For 6 crystals of space group R3m that contain arsenic, the effective electron mass, volume per atom and effective hole mass were calculated with PBE+D3(BJ). The calculations were run in SIESTA, and the results are collected in the table below. The column of mean atomic masses is derived from the formula, not from the calculations.

| crystal | electron mass (mₑ) | mean atomic mass (u) | volume per atom (Å³) | hole mass (mₑ) |
|---|---|---|---|---|
| RbLuAsI | 0.75 | 116 | 33.2 | 0.8 |
| Al2In3As3P2 | 0.06 | 69 | 25.4 | 0.1 |
| AlGa4As5 | 0.04 | 68 | 23.4 | 0.1 |
| GaAlAs2 | 0.06 | 62 | 23.3 | 0.2 |
| Al4In3As4P3 | 0.09 | 60 | 24.2 | 0.3 |
| Al2AsP | 0.32 | 40 | 21.8 | 0.3 |

Crystals with a larger volume per atom tend to have a higher mean atomic mass as well. The tendency does not hold for Al4In3As4P3 and AlGa4As5. Of the two, Al4In3As4P3 has the larger volume per atom, at 24.2 Å³ compared with 23.4 Å³. Its mean atomic mass, however, is lower: 60 u compared with 68 u. The volume per atom ranges from 21.8 Å³ for Al2AsP to 33.2 Å³ for RbLuAsI.